The table below lists the shear modulus, mean nearest-neighbour distance and maximum zone-centre phonon frequency without LO shift of 11 crystals of four elements, all calculated with MACE-MPA-0 in MACE 0.3.16.

\begin{tabular}{lrrrr}
\hline
crystal & structure & shear modulus (GPa) & mean nearest-neighbour distance (Å) & max. phonon at Γ, no LO shift (cm⁻¹) \\
\hline
Bi2Sb2Te5Se & Cm & 13 & 3.0310 & 168.84 \\
Hf2NiPtSn2 & R3m & 62 & 2.6478 & 215.07 \\
MnCoNi5Pd & Pmm2 & 91 & 2.5238 & 241.14 \\
YCoCuP2 & I-4m2 & 55 & 2.4251 & 286.64 \\
Cs4VInP4 & I222 & 7 & 2.8152 & 332.12 \\
Al2Ga4SbP5 & Cm & 39 & 2.3973 & 420.23 \\
VGaGeC & P3m1 & 23 & 2.1518 & 515.78 \\
GaInBP3 & Cm & 29 & 2.2185 & 527.13 \\
RbScFeN2 & P-4m2 & 13 & 2.2963 & 621.60 \\
ScIn3Cu4O8 & C2/m & 34 & 1.9379 & 624.29 \\
KSn2BiO6 & C2/m & 28 & 2.1058 & 694.11 \\
\hline
\end{tabular}

There is a general tendency in the table for a higher maximum zone-centre phonon frequency without LO shift to go with a smaller mean nearest-neighbour distance, although it does not hold for every pair. It does not hold for Cs4VInP4 against MnCoNi5Pd: maximum zone-centre phonon frequency without LO shift 332.12 cm⁻¹ against 241.14 cm⁻¹, but mean nearest-neighbour distance 2.8152 Å against 2.5238 Å, so the mean nearest-neighbour distance of Cs4VInP4 is larger. The maximum zone-centre phonon frequency without LO shift is highest for KSn2BiO6 (694.11 cm⁻¹) and lowest for Bi2Sb2Te5Se (168.84 cm⁻¹).